### Films with (001) faces: electron affinity and minimum direct gap

All values in the table below are results of calculations with PBE in VASP. They give the electron affinity and minimum direct gap of 8 films with (001) faces. The crystal structures had previously been relaxed with LDA.

| crystal | crystal structure | film | electron affinity (eV) | minimum direct gap (eV) |
|---|---|---|---|---|
| Ti3S2O4(001) | – | 9 Å, S at the surface | 5.5 | 0.587 |
| AlGaO3(001) | C2/m | 11.0 Å | 5.1 | 1.769 |
| TaNO(001) | P2_1/c | 10.1 Å | 5.0 | 1.853 |
| SiO2(001) | P4_12_12 | 5.2 Å | 4.2 | 3.481 |
| TiO2(001) | – | 9 Å, O at the surface | 3.8 | 2.555 |
| Sc2AlN3(001) | Cmcm | 8.7 Å | 2.9 | 0.645 |
| NaF(001) | rock salt | 9.0 Å | 1.0 | 5.808 |
| LiF(001) | rock salt | 9.8 Å | 0.8 | 6.980 |

A larger electron affinity goes, as a rule, with a smaller minimum direct gap. An exception is TaNO(001) compared with Sc2AlN3(001). Although TaNO(001) has the larger electron affinity, 5.0 eV against 2.9 eV, its minimum direct gap of 1.853 eV is larger than the 0.645 eV of Sc2AlN3(001). A mean electron affinity of 4.7 eV is found for the 5 crystals that contain oxygen, and one of 1.6 eV for the rest. Of all crystals listed, Ti3S2O4(001) has the largest electron affinity (5.5 eV) and LiF(001) the smallest (0.8 eV).